# Maximum shift of a host atom and gap between filled and empty levels for hydrogen interstitials in crystals that contain fluorine

This table gives the maximum shift of a host atom and gap between filled and empty levels of 12 hydrogen interstitials in crystals that contain fluorine. Every value was computed with PBEsol using VASP.

| crystal | crystal structure | defect | max. shift of a host atom (Å) | gap between filled and empty levels (eV) |
|---|---|---|---|---|
| Mg3CdF8 | Pmmm | H interstitial, cell of 37 atoms | 0.7 | 0.0 |
| NiF2 | rutile | H interstitial, cell of 25 atoms | 0.5 | 0.0 |
| VF2 | rutile | H interstitial, +0.5% biaxial strain in the (001) plane, cell of 25 atoms | 0.4 | 0.5 |
| CrF3 | R-3c | H interstitial, cell of 33 atoms | 0.3 | 0.0 |
| Ba2BrClF2 | P4mm | H interstitial, cell of 25 atoms | 0.1 | 1.5 |
| NaF | rock salt | H interstitial, cell of 33 atoms | 0.1 | 2.2 |
| CaF2 | I4/mmm | H interstitial, +1.5% biaxial strain in the (001) plane, cell of 25 atoms | 0.0 | 2.9 |
| SrF2 | fluorite | H interstitial, cell of 25 atoms | 0.0 | 3.0 |
| AlF3 | ReO3 type | H interstitial, cell of 33 atoms | 0.0 | 4.1 |
| ScF3 | ReO3 type | H interstitial, cell of 33 atoms | 0.0 | 4.0 |
| ZrMnF6 | Fm-3m | H interstitial, cell of 33 atoms | 0.0 | 2.4 |
| K2SiF6 | Fm-3m | H interstitial, cell of 37 atoms | 0.0 | 3.8 |

Gap between filled and empty levels and maximum shift of a host atom tend to move in opposite directions here: where the gap between filled and empty levels is larger, the maximum shift of a host atom is usually smaller. Consider the H interstitial in VF2 and the H interstitial in CrF3. Although the gap between filled and empty levels of the H interstitial in VF2 is larger (0.5 eV against 0.0 eV), its maximum shift of a host atom is larger: 0.4 Å against 0.3 Å.